# The density and volume per atom of crystals that contain vanadium

I ran r2SCAN calculations in VASP for 16 crystals that contain vanadium, and the table gives the density and volume per atom that came out of them.

\begin{tabular}{lrr}
\hline
crystal & density (g/cm³) & volume per atom (Å³) \\
\hline
V2O5 (I4/mmm) & 2.8 & 15.239 \\
NbVO5 (C2/m) & 4.1 & 12.896 \\
V4WMoO16 (C2) & 4.3 & 12.924 \\
TiVW2S8 (Cmm2) & 5.4 & 18.610 \\
ZrTiVN (P-6m2) & 5.9 & 14.298 \\
Nb2VB6 (R-3m) & 6.3 & 8.813 \\
V2GaC (P6\_3/mmc) & 6.5 & 11.806 \\
Ta2V2Si7Ge (Imm2) & 7.3 & 13.863 \\
Li2VWO4 (P-1) & 7.5 & 8.628 \\
VMoGe4 (Cmmm) & 8.2 & 14.787 \\
TaVGe4 (Pmc2\_1) & 9.0 & 16.025 \\
TaVCN (P-6) & 10.0 & 10.699 \\
ZrV2W3Si3 (Amm2) & 10.2 & 14.963 \\
ZrV3Rh12 (Im-3m) & 11.0 & 13.930 \\
Ta2VC3 (C2/m) & 11.8 & 10.507 \\
Ta5VN6 (P-6) & 13.0 & 11.088 \\
\hline
\end{tabular}

Of all the crystals here, TiVW2S8 has the largest volume per atom (18.610 Å³), while Li2VWO4 has the smallest (8.628 Å³). The density and the volume per atom do not appear to be related in any clear way here. I obtain the density by dividing the mean atomic mass by the volume per atom. If the mass is in u and the volume in Å³, the factor 1.6605 converts the result to g/cm³. The 3 crystals that contain carbon have a mean volume per atom of 11.004 Å³, the others one of 13.543 Å³.